## Formation energy and lattice parameter a in a set of crystals of space group P31m

Below are the formation energy and lattice parameter a of 15 crystals of space group P31m. We calculated them with PBE+D3(BJ), using the unnamed code.

| crystal | formation energy (eV/atom) | a (Å) |
|---|---|---|
| Ta5NbSe3O9 | −1.808 | 5.311 |
| Hf3Se5S | −1.389 | 6.405 |
| Ga9In3TeSe2S9 | −0.605 | 6.459 |
| Ga9In3Te2SeS9 | −0.574 | 6.510 |
| Al5GaIn6Se6S6 | −0.618 | 6.564 |
| Hf3Sn3Te5SeS6 | −0.773 | 6.575 |
| Pt6Te6SeS5 | −0.367 | 6.655 |
| Pt6Te6Se5S | −0.367 | 6.764 |
| Zn6P3BrCl2 | −0.425 | 6.863 |
| Ga12Te9SeS2 | −0.363 | 6.901 |
| Al2GaIn9Te3Se9 | −0.427 | 6.993 |
| AlGa2In9Te3Se9 | −0.427 | 6.997 |
| Zn6As3BrCl2 | −0.359 | 7.110 |
| Zn6Sb3BrCl2 | −0.215 | 7.602 |
| Zn6Bi3BrCl2 | −0.109 | 7.856 |

Here formation energy and lattice parameter a mostly rise together. A higher formation energy usually comes with a larger lattice parameter a. Pt6Te6SeS5 and Al2GaIn9Te3Se9 break the pattern. With −0.367 eV/atom against −0.427 eV/atom, Pt6Te6SeS5 has the higher formation energy. Its lattice parameter a of 6.655 Å is smaller than the 6.993 Å of Al2GaIn9Te3Se9. Going down a group gives a clean trend here: Zn6P3BrCl2 −0.425 eV/atom, Zn6As3BrCl2 −0.359 eV/atom, Zn6Sb3BrCl2 −0.215 eV/atom, Zn6Bi3BrCl2 −0.109 eV/atom. The formation energy increases each time.